For 9 selenium vacancies, the outward shift of the neighbours, maximum shift of a host atom and gap between filled and empty levels were calculated with LDA using CP2K 2026.2, and the results are collected in the following table.

\begin{tabular}{lrrrrr}
\hline
crystal & crystal structure & defect & mean outward shift of neighbours (Å) & max. shift of a host atom (Å) & gap between filled and empty levels (eV) \\
\hline
CdHgTeSe & Pmm2 & Se vacancy, cell of 31 atoms & -0.14 & 0.881 & 0.566 \\
CdSbSe3 & – & Se vacancy, sheet, cell of 29 atoms & -0.26 & 0.774 & 0.683 \\
ZnCd5Te3Se3 & Cm & Se vacancy (site 2 of 3), cell of 35 atoms & -0.28 & 0.742 & 0.763 \\
Sc2Sb4Te3Se6 & Cm & Se vacancy (site 5 of 6), cell of 29 atoms & -0.07 & 0.612 & 0.309 \\
GaIn3Se3S & P3m1 & Se vacancy (site 1 of 3), cell of 31 atoms & -0.27 & 0.279 & 0.438 \\
BiSbSe3 & – & Se vacancy (next to 3 Bi and 3 Sb), sheet, cell of 34 atoms & -0.10 & 0.233 & 0.579 \\
Ga4TeSeS2 & R3m & Se vacancy, cell of 31 atoms & -0.15 & 0.159 & 0.000 \\
Pb4Te3Se & R-3m & Se vacancy, cell of 31 atoms & -0.08 & 0.092 & 0.000 \\
Mo2TeSe3 & P3m1 & Se vacancy (site 3 of 3), cell of 23 atoms & -0.03 & 0.040 & 0.000 \\
\hline
\end{tabular}

The gap between filled and empty levels and the maximum shift of a host atom broadly rise together. Where the gap between filled and empty levels is larger, the maximum shift of a host atom is usually larger too. The trend does not hold for every pair. For the Se vacancy in ZnCd5Te3Se3 the gap between filled and empty levels is 0.763 eV, larger than the 0.566 eV of the Se vacancy in CdHgTeSe, but the maximum shift of a host atom of the Se vacancy in ZnCd5Te3Se3 is 0.742 Å, which is smaller than the 0.881 Å found for the Se vacancy in CdHgTeSe.